Below are the maximum shift of a host atom and outward shift of the neighbours of 18 point defects in crystals that contain germanium, each obtained from a PBE calculation in GPAW.

| crystal | crystal structure | defect | max. shift of a host atom (Å) | mean outward shift of neighbours (Å) |
|---|---|---|---|---|
| Si5Ge6Sn | Pm | Ge-on-Si antisite (site 4 of 5), cell of 24 atoms | 0.0 | 0.04 |
| Hf2Ge | I4/mcm | Ge vacancy, cell of 23 atoms | 0.0 | -0.02 |
| SiGe2Sn | R3m | Ge-on-Si antisite, cell of 28 atoms | 0.1 | 0.05 |
| ZnGeP2 | I-42d | P-on-Ge antisite, cell of 32 atoms | 0.1 | -0.04 |
| BaGaGeH | Cm | H vacancy, +4.5% biaxial strain in the (11-20) plane, cell of 31 atoms | 0.1 | -0.05 |
| Si4GeC3 | P-43m | Ge vacancy, cell of 63 atoms | 0.1 | -0.09 |
| Ge5Sn3 | P3m1 | Sn-on-Ge antisite (site 4 of 5), cell of 32 atoms | 0.1 | 0.10 |
| Ge2Sn2Se3S | R3m | Sn-on-S antisite, cell of 32 atoms | 0.2 | 0.03 |
| Ge5C | P-62m | C vacancy, cell of 35 atoms | 0.3 | 0.34 |
| GeO2 | P3_121 | O vacancy, cell of 26 atoms | 0.4 | -0.28 |
| Si5Ge7 | Cm | Si vacancy (site 4 of 5), cell of 35 atoms | 0.4 | -0.25 |
| SiGe7 | Amm2 | Ge vacancy (site 1 of 5), cell of 31 atoms | 0.4 | -0.25 |
| Si5Ge2SnC4 | P3m1 | Si vacancy (site 3 of 5), cell of 35 atoms | 0.4 | 0.07 |
| Si3Ge7 | R3m | Ge vacancy (site 5 of 7), cell of 29 atoms | 0.4 | -0.37 |
| Si3Ge2 | Cm | Si vacancy (site 1 of 6), cell of 29 atoms | 0.5 | -0.29 |
| GeSe | – | Se vacancy, sheet, cell of 35 atoms | 0.7 | -0.44 |
| Si3GeSnC3 | P3m1 | C vacancy (next to 4 Si), cell of 31 atoms | 1.3 | -0.28 |
| Si9Ge | R3m | Si vacancy (site 1 of 9), cell of 29 atoms | 2.1 | -0.59 |

- In most cases, the outward shift of the neighbours is smaller where the maximum shift of a host atom is larger.
- One case against the trend: for the Si vacancy in Si5Ge2SnC4 the maximum shift of a host atom is 0.4 Å and the outward shift of the neighbours is 0.07 Å, for the Ge vacancy in Si4GeC3 the maximum shift of a host atom is 0.1 Å and the outward shift of the neighbours is -0.09 Å. The larger maximum shift of a host atom here comes with the larger outward shift of the neighbours.
- The C vacancy in Ge5C and the Ge vacancy in Hf2Ge also go against the tendency. The maximum shift of a host atom of the C vacancy in Ge5C is larger (0.3 Å vs. 0.0 Å), but its outward shift of the neighbours (0.34 Å) is larger than that of the Ge vacancy in Hf2Ge (-0.02 Å).
- Range of the outward shift of the neighbours: from -0.59 Å for the Si vacancy in Si9Ge to 0.34 Å for the C vacancy in Ge5C.